**Computed Drude plasma energy and volume per atom for crystals with the Heusler structure that contain tin**

Calculated values, PBE in VASP 6.6.1: Drude plasma energy and volume per atom for 9 crystals with the Heusler structure that contain tin, one row per crystal.

| crystal | Drude plasma energy (eV) | volume per atom (Å³) |
|---|---|---|
| CuHg2Sn | 8.9 | 22.3 |
| Ag2PdSn | 6.7 | 18.4 |
| CuAg2Sn | 6.6 | 18.1 |
| LiPd2Sn | 7.2 | 16.0 |
| MnRh2Sn | 4.5 | 15.6 |
| CuRh2Sn | 4.8 | 15.0 |
| MgNi2Sn | 6.3 | 14.8 |
| Co2AgSn | 5.2 | 14.7 |
| TiCo2Sn | 2.7 | 14.1 |

I get the lowest Drude plasma energy for TiCo2Sn (2.7 eV) and the highest Drude plasma energy for CuHg2Sn (8.9 eV). Crystals with a larger volume per atom mostly have a higher Drude plasma energy as well, though not in every case. I note MnRh2Sn as an exception. Against MgNi2Sn, it has the larger volume per atom (15.6 Å³ against 14.8 Å³), while its Drude plasma energy is lower (4.5 eV against 6.3 eV).